### Calculated band gap, effective electron mass and effective hole mass across crystals that contain phosphorus

We calculated the band gap, effective electron mass and effective hole mass of 7 crystals that contain phosphorus. The method was revPBE, and the program was GPAW. The results fill the table below. These calculations start from structures that were already relaxed with PBE.

```
crystal            band gap (eV)  electron mass (mₑ)  hole mass (mₑ)
AlB2SbP2 (P3m1)              0.6                0.36             0.3
Ga2In3P5 (Imm2)              0.8                0.07             0.2
AlGaIn3P5 (Cm)               1.0                0.09             0.4
Ga6Sb2AsP3 (C2)              0.3                0.04             0.1
BaSrMg4P4 (P-3m1)            1.3                0.52             0.4
Na6SbPS8 (P-4)               1.8                0.62             1.2
Al2In3P5 (Imm2)              1.3                0.12             0.4
```

At the top for effective electron mass stands Na6SbPS8, with 0.62 mₑ. At the bottom stands Ga6Sb2AsP3, with 0.04 mₑ. Sort the crystals by effective electron mass, and the effective hole mass mostly climbs along with it. The tendency does not hold for AlB2SbP2 and AlGaIn3P5. With 0.36 mₑ against 0.09 mₑ, AlB2SbP2 has the larger effective electron mass, but with 0.3 mₑ against 0.4 mₑ, its effective hole mass is smaller.